Crystals of the NiAs type that contain platinum: lattice parameter c, density of states near the Fermi level and mean nearest-neighbour distance

Listed below are the lattice parameter c, density of states near the Fermi level and mean nearest-neighbour distance of 7 crystals of the NiAs type that contain platinum. All values were obtained from r2SCAN calculations in the unnamed code.

```
crystal   c (Å)  DOS within 0.2 eV of the Fermi level (states/eV per atom)  mean nearest-neighbour distance (Å)
PtBi     5.5304                                                      0.439                                2.825
PtPb     5.5173                                                      0.463                                2.804
PtSb     5.5187                                                      0.429                                2.771
PtSn     5.4694                                                      0.342                                2.744
NbPt     5.3525                                                      0.909                                2.684
PtGe     5.3829                                                      0.408                                2.590
CuPt     4.7327                                                      1.165                                2.439
```

With some exceptions, the crystals with a larger lattice parameter c are also those with a larger mean nearest-neighbour distance. Compared with PtPb, PtSb has a larger lattice parameter c (5.5187 Å against 5.5173 Å) and nevertheless a smaller mean nearest-neighbour distance (2.771 Å against 2.804 Å). With 2.825 Å, the mean nearest-neighbour distance of PtBi is the largest in the set. With 2.439 Å, that of CuPt is the smallest.